Density of states near the Fermi level and work function of films with (001) faces

The values in the following table are density of states near the Fermi level and work function for 11 films with (001) faces, all computed with r2SCAN in GPAW. Structural relaxation was done beforehand with PBE.

```
crystal      crystal structure                     film  DOS within 0.2 eV of the Fermi level (states/eV per atom)  work function (eV)
HfC(001)                     –  12 Å, Hf at the surface                                                       0.13                4.18
NbC(001)                     –  11 Å, Nb at the surface                                                       0.35                3.63
AlAs(001)            rock salt                   15.9 Å                                                       0.38                4.82
Al2Ga(001)                Immm                    4.3 Å                                                       0.40                4.38
NaHg(001)                 Cmcm                    8.0 Å                                                       0.44                2.92
Al2Ni(001)                   –  12 Å, Al at the surface                                                       0.44                4.12
HfN(001)             rock salt                    4.5 Å                                                       0.47                2.85
MoGe2(001)                   –  12 Å, Ge at the surface                                                       0.50                4.54
MoSiGe(001)               Cmcm                    4.6 Å                                                       0.67                4.36
Mo(001)                    bcc                    9.5 Å                                                       0.91                3.77
Ti(001)                      –  12 Å, Ti at the surface                                                       2.01                4.04
```

Of all entries, AlAs(001) shows the largest work function (4.82 eV) and HfN(001) the smallest (2.85 eV). Knowing the density of states near the Fermi level of a crystal here says little about its work function. Among the 3 crystals that contain aluminium, the mean work function is 4.44 eV, compared with 3.79 eV for the remaining ones.